The following band gaps of 11 crystals that contain oxygen come from calculations I ran in Quantum ESPRESSO with PBE. The geometries come from a prior relaxation with PBEsol. Unlike the other columns, the mean atomic mass is fixed by the formula.

\begin{tabular}{lrr}
\hline
crystal & band gap (eV) & mean atomic mass (u) \\
\hline
CdO (zinc blende) & 0.0 & 64.20 \\
ZrHf2O6 (C222) & 4.5 & 60.47 \\
LiLa2TaO6 (P2\_1/c) & 4.0 & 56.17 \\
ZnSn2O5 (Cmcm) & 1.0 & 47.85 \\
ZnCu2SnO4 (I-4) & 0.0 & 46.90 \\
Sn2CO6 (C222) & 1.7 & 38.38 \\
NbVO4 (I-4m2) & 0.0 & 34.64 \\
ZrTiO4 (P-4m2) & 2.4 & 33.85 \\
MgGeO3 (Pnma) & 3.2 & 28.99 \\
TiO2 (Pbcn) & 2.7 & 26.62 \\
Li8GeO6 (P6\_3cm) & 3.7 & 14.94 \\
\hline
\end{tabular}

I find a mean band gap of 0.9 eV for the 3 crystals that contain tin and of 2.6 eV for the remainder. For these crystals, mean atomic mass and band gap appear unrelated.